Calculated density, formation energy and mean nearest-neighbour distance for crystals that contain indium

Below, the density, formation energy and mean nearest-neighbour distance of 13 crystals that contain indium are shown. These values were obtained from LDA calculations in CP2K 2026.2. The mean atomic mass is fixed by the formula. It is not obtained from the calculations. It cannot be concluded from calculations of this kind that every crystal listed can be made. Some of them exist only on paper.

```
crystal      structure  density (g/cm³)  formation energy (eV/atom)  mean nearest-neighbour distance (Å)  mean atomic mass (u)
Al5InSb6          C222            4.648                       -0.18                                2.653                 81.69
AlIn2Sb2As       I-4m2            5.337                       -0.16                                2.644                 95.84
AlGa3In2P6          C2            4.222                       -0.38                                2.374                 54.30
In2TeSe           P3m1            5.821                       -0.39                                2.720                109.05
Al5InAs2N4          Cm            4.412                       -0.76                                2.010                 37.97
In5As3P2            C2            5.392                       -0.21                                2.559                 86.08
Ga2InCuO4        P-6m2            6.837                       -1.61                                1.961                 47.73
AlGa2In3As6         Cm            5.349                       -0.27                                2.494                 80.03
GaInTe2          P-3m1            5.734                       -0.30                                2.661                109.94
AlIn2AsN2         P3m1            5.965                       -0.27                                2.110                 59.93
YInN2           P4/mmm            7.251                       -1.06                                2.367                 57.94
AlGaIn2As4       P-42m            5.239                       -0.29                                2.492                 78.25
YInCu2         Heusler            8.117                       -0.40                                2.801                 82.70
```

The mean nearest-neighbour distance and the mean atomic mass tend to rise together. A larger mean nearest-neighbour distance is mostly found with a higher mean atomic mass. Al5InSb6 is an exception. Its mean nearest-neighbour distance is larger than that of In5As3P2 (2.653 Å against 2.559 Å). Yet its mean atomic mass, 81.69 u, is lower than that of In5As3P2, 86.08 u. At the top of the range in mean nearest-neighbour distance stands YInCu2, with 2.801 Å. At the bottom stands Ga2InCuO4, with 1.961 Å.